The table lists the Poisson's ratio, shear modulus, formation energy and elastic constant C11 of 12 crystals that contain magnesium, calculated with MACE-MPA-0 in MACE.

| crystal | structure | Poisson's ratio | shear modulus (GPa) | formation energy (eV/atom) | C11 (GPa) |
|---|---|---|---|---|---|
| Mg3HgTe2S2 | P3m1 | 0.34 | 15 | −0.88 | 64.3 |
| MgMnSe2 | R3m | 0.35 | 15 | −0.85 | 70.8 |
| Li4MgP2 | R-3m | 0.31 | 15 | −0.56 | 76.0 |
| Mg2ZnBeTe4 | R3m | 0.33 | 18 | −0.62 | 71.4 |
| Mg7Zr | Fm-3m | 0.29 | 20 | 0.04 | 52.3 |
| Mg2Sc6N | Fm-3m | 0.32 | 26 | −0.44 | 75.2 |
| BaMgC2O6 | R-3m | 0.30 | 32 | −2.33 | 173.9 |
| MgTiN2 | I-42d | 0.32 | 58 | −1.29 | 213.5 |
| Mg4HfSiO8 | F-43m | 0.30 | 69 | −2.98 | 224.4 |
| Mg2ZnCdO4 | P4/mmm | 0.30 | 69 | −1.96 | 221.7 |
| MgZn4O5 | R-3m | 0.32 | 70 | −1.71 | 285.7 |
| Mg2Ga3InO8 | R-3m | 0.30 | 70 | −2.20 | 259.1 |

Of all entries, Mg7Zr has the highest formation energy, at 0.04 eV/atom, and Mg4HfSiO8 the lowest formation energy, at −2.98 eV/atom. The formation energy is usually lower where the elastic constant C11 is higher. The trend does not hold for Li4MgP2 and Mg3HgTe2S2, among others: Li4MgP2 has the higher elastic constant C11 of the two (76.0 GPa against 64.3 GPa) but a higher formation energy (−0.56 eV/atom against −0.88 eV/atom). For the 5 crystals that contain oxygen, the mean formation energy comes to −2.24 eV/atom. The other crystals average −0.66 eV/atom.